Listed here are 10 point defects in crystals that contain oxygen together with their distance to the site's neighbours and change in volume per atom. The values come from MACE-MPA-0 calculations run in MACE 0.3.16.

\begin{tabular}{lrrrr}
\hline
crystal & crystal structure & defect & mean distance to neighbours (Å) & change in volume (\%) \\
\hline
BaTiO3 & R3m & Fe-doped, −3\% biaxial strain in the (0001) plane, cell of 35 atoms & 2.02 & -0.2 \\
Al3GaO6 & R3 & Ti-doped, cell of 40 atoms & 2.00 & 0.4 \\
MgO & rock salt & Ti-doped, cell of 54 atoms & 2.18 & 0.6 \\
PbTiO3 & P4mm & 25\% Sb & 2.14 & -0.6 \\
W3MoO12 & P4mm & 8.33\% N & 1.72 & 1.9 \\
HfTi2NbO8 & Cmm2 & N-doped, cell of 24 atoms & 1.97 & 0.1 \\
TiO2 & P4\_2/mnm & Se-doped, cell of 48 atoms & 2.43 & 5.4 \\
GeO2 & Pbcn & 25\% Ag & 2.09 & 8.0 \\
NaFeO2 & C2/m & Ca-doped, cell of 32 atoms & 2.37 & 0.4 \\
NaCu7O4 & C2/m & N-doped, cell of 24 atoms & 1.83 & 0.1 \\
\hline
\end{tabular}

The change in volume per atom is largest for GeO2 with 25% Ag and smallest for PbTiO3 with 25% Sb, with values of 8.0 % and -0.6 %. Knowing the change in volume per atom of a crystal here says little about its distance to the site's neighbours.